## Crystals of space group Cmc2_1: mean nearest-neighbour distance and Young's modulus

PBEsol calculations in the unnamed plane-wave code gave the mean nearest-neighbour distance and Young's modulus listed here for 14 crystals of space group Cmc2_1.

| crystal | mean nearest-neighbour distance (Å) | Young's modulus (GPa) |
|---|---|---|
| InB2N3 | 1.6664 | 383.74 |
| MgZrTiO5 | 1.9439 | 170.96 |
| Hf2N2O | 1.9726 | 59.02 |
| LuTaO4 | 1.9890 | 162.16 |
| Al3P2N | 2.0665 | 145.41 |
| Ga3P2N | 2.0961 | 159.47 |
| ZrHf2AlN | 2.3535 | 247.21 |
| Ag2SiSe3 | 2.3722 | 40.49 |
| MnSe | 2.4572 | 30.67 |
| CdHg2SeS2 | 2.5480 | 42.04 |
| In3As2P | 2.5759 | 70.45 |
| K2SeS2 | 2.6328 | 31.58 |
| MnTe | 2.6536 | 24.86 |
| Ba2SnAs2 | 2.9095 | 48.09 |

Of all entries, Ba2SnAs2 has the largest mean nearest-neighbour distance, at 2.9095 Å, while InB2N3 has the smallest, at 1.6664 Å. Broadly, Young's modulus and mean nearest-neighbour distance run opposite, so a higher Young's modulus usually means a smaller mean nearest-neighbour distance. ZrHf2AlN goes against this: its Young's modulus is higher than that of Hf2N2O (247.21 GPa against 59.02 GPa), yet its mean nearest-neighbour distance is larger (2.3535 Å against 1.9726 Å). These calculations do not show whether all of these crystals can be made. Some exist only on paper.